# Calculated density of states near the Fermi level and mean nearest-neighbour distance of single layers that contain tellurium

Table below has 16 single layers that contain tellurium. Columns: density of states near the Fermi level and mean nearest-neighbour distance. All values calculated with rev-vdW-DF2 in VASP.

```
crystal	DOS within 0.2 eV of the Fermi level (states/eV per atom)	mean nearest-neighbour distance (Å)
Ni2P2Te3S3	0.424	2.242
GePbTeC	0.236	2.280
Mn2TeSe	0.602	2.422
PdPtTeS	0.643	2.475
MnFeTe2	0.633	2.567
TiPtTe2Se2	0.349	2.577
Ti2PTe2	0.486	2.595
PtTe	0.596	2.616
Ga2GePbTe2	0.050	2.624
W2Mo2Te7S	0.259	2.672
MoTe2	0.251	2.729
SnTeS	0.432	2.745
Cd4Te2SeS	0.198	2.776
HfTe2	0.299	2.884
HgSnTeSe	0.342	2.899
CaSiTe3	0.666	2.907
```

Density of states near the Fermi level and mean nearest-neighbour distance do not follow each other here in any clear way. Ni2P2Te3S3 and SnTeS have nearly the same density of states near the Fermi level (0.424 states/eV per atom and 0.432 states/eV per atom). Their mean nearest-neighbour distances differ clearly: 2.242 Å and 2.745 Å.